The table below lists the band gaps of 14 crystals that contain cadmium, as calculated with HSE06@PBE in GPAW 26.7.0. These calculations start from structures that had already been relaxed with PBEsol. The mean atomic mass given in the table is not a result of the calculations but follows directly from the formula.

| crystal | structure | mean atomic mass (u) | band gap (eV) |
|---|---|---|---|
| CdP2 | P4_32_12 | 58.12 | 2.16 |
| ZnCd2Se3 | Imm2 | 87.85 | 1.61 |
| Zn2Cd3S5 | Cm | 62.83 | 2.40 |
| Zn4CdTe5 | Cm | 101.19 | 1.78 |
| Mg3CdTe3Se | Pmm2 | 80.89 | 2.49 |
| SrCdSbF | P4/nmm | 85.20 | 1.36 |
| Cd3SeS2 | P31m | 80.05 | 1.80 |
| Mg3Zn2CdO6 | P1 | 34.34 | 3.26 |
| MgCd2S3 | I-4m2 | 57.55 | 2.71 |
| Cd2HgS3 | I-4m2 | 86.93 | 1.43 |
| CaZnCdO3 | P3m1 | 44.31 | 1.95 |
| Zn2Cd2SeS3 | Fmm2 | 66.34 | 2.23 |
| Cd2SnO4 | Pbam | 58.22 | 1.99 |
| Cd4Te2SeS | I-42m | 101.98 | 1.26 |

The band gap is largest for Mg3Zn2CdO6, at 3.26 eV, and smallest for Cd4Te2SeS, at 1.26 eV. The mean atomic mass and the band gap move in opposite directions in most cases, though not in every pair of crystals. Mg3CdTe3Se departs from this tendency. Its mean atomic mass is higher than that of CaZnCdO3 (80.89 u against 44.31 u), yet its band gap is larger (2.49 eV against 1.95 eV). The mean band gap is 2.82 eV among the 3 crystals that contain magnesium and 1.82 eV among those that do not.